This table collects calculated values of volume per atom and bulk modulus for 15 crystals that contain tellurium. The calculations used rev-vdW-DF2 as implemented in Quantum ESPRESSO 7.5.

```
crystal            volume per atom (Å³)  bulk modulus (GPa)
AlSiTe (R-3m)                      27.3               32.03
TaWTe4 (P-6m2)                     26.6               37.42
LaTeCl (P6_3mc)                    33.4               42.55
In2TeSe (R3m)                      33.0               23.40
WMoTe2Se2 (P-6m2)                  23.0               46.71
SiBiTe3 (P-31m)                    33.6               22.38
Al2TeSe (R3m)                      28.3               26.25
InGeTe3 (P-31m)                    31.9               25.33
GeBiTe3 (P-31m)                    34.0               22.21
GaTe (P6_3/mmc)                    30.7               24.08
Ge2TeS (R3m)                       23.8               39.43
WTe2 (R3m)                         25.8               39.60
InTe (rock salt)                   30.4               43.14
Bi4Te4SO (P2/m)                    29.8               31.47
SiGeBi2Te6 (P31m)                  33.8               22.03
```

Among these crystals, WMoTe2Se2 reaches the highest bulk modulus. The crystal with the lowest bulk modulus is SiGeBi2Te6. The volume per atom and the bulk modulus broadly run in opposite directions. Compare LaTeCl with Al2TeSe. The volume per atom is 33.4 Å³ for LaTeCl and 28.3 Å³ for Al2TeSe. The bulk modulus, however, is 42.55 GPa for LaTeCl and 26.25 GPa for Al2TeSe, so it is higher for LaTeCl. For the 3 crystals that contain tungsten, the mean bulk modulus is 41.24 GPa. It is 29.52 GPa for all other crystals.